Computed minimum direct gaps across crystals of space group Pmm2

Calculated minimum direct gaps for 14 crystals of space group Pmm2 (PBEsol, FLEUR). The crystal structures used here come from relaxations done with r2SCAN. Mean atomic mass comes straight from the formula, not from the calculations.

| crystal | mean atomic mass (u) | minimum direct gap (eV) |
|---|---|---|
| Si7Ge | 33.65 | 0.6 |
| Si7Sn | 39.41 | 0.3 |
| YSc2InN4 | 43.71 | 0.7 |
| AlCuSeS | 50.39 | 1.0 |
| ScCuSeS | 54.88 | 1.6 |
| AlGa3SbP3 | 56.35 | 0.7 |
| BeCdSeS | 58.11 | 1.4 |
| MgCdSeS | 61.94 | 1.5 |
| ZrSnPb2O6 | 72.03 | 2.7 |
| ZnCdSeS | 72.21 | 0.8 |
| GaInAsP | 72.61 | 0.2 |
| AlGa3SbAs3 | 72.83 | 0.3 |
| YAgTeS | 89.11 | 0.6 |
| Cd4Te3Se | 113.93 | 0.4 |

The mean atomic mass does not follow the minimum direct gap in any obvious way across these crystals. The 3 crystals that contain gallium have a mean minimum direct gap of 0.4 eV, the others one of 1.1 eV.